Elemental crystals: density and volume per atom

Calculated with PBE+D3(BJ) in the unnamed plane-wave code, the density and volume per atom of 18 elemental crystals are collected in the table below.

\begin{tabular}{lrrr}
\hline
crystal & structure & density (g/cm³) & volume per atom (Å³) \\
\hline
Br & Pm-3m & 4.42 & 30.0 \\
Zn & hcp & 7.61 & 14.3 \\
Li & bcc & 0.63 & 18.4 \\
Sb & hcp & 7.80 & 25.9 \\
Al & fcc & 2.83 & 15.8 \\
Ta & bcc & 16.97 & 17.7 \\
Rb & I4/mmm & 1.65 & 86.0 \\
I & I4/mmm & 5.58 & 37.7 \\
Cs & I4\_1/amd & 1.76 & 125.2 \\
B & hcp & 2.05 & 8.8 \\
Cd & fcc & 8.71 & 21.4 \\
Sc & C2/m & 3.19 & 23.4 \\
Hg & I4/mmm & 13.06 & 25.5 \\
Co & fcc & 9.23 & 10.6 \\
B & fcc & 3.13 & 5.7 \\
Pd & fcc & 12.03 & 14.7 \\
Hf & fcc & 13.59 & 21.8 \\
Cl & Cmce & 2.17 & 27.1 \\
\hline
\end{tabular}

Across this set, the density does not follow the volume per atom in any clear way. The density follows from two quantities: the mean atomic mass in u and the volume per atom in Å³. Their ratio, times 1.6605, is the density in g/cm³.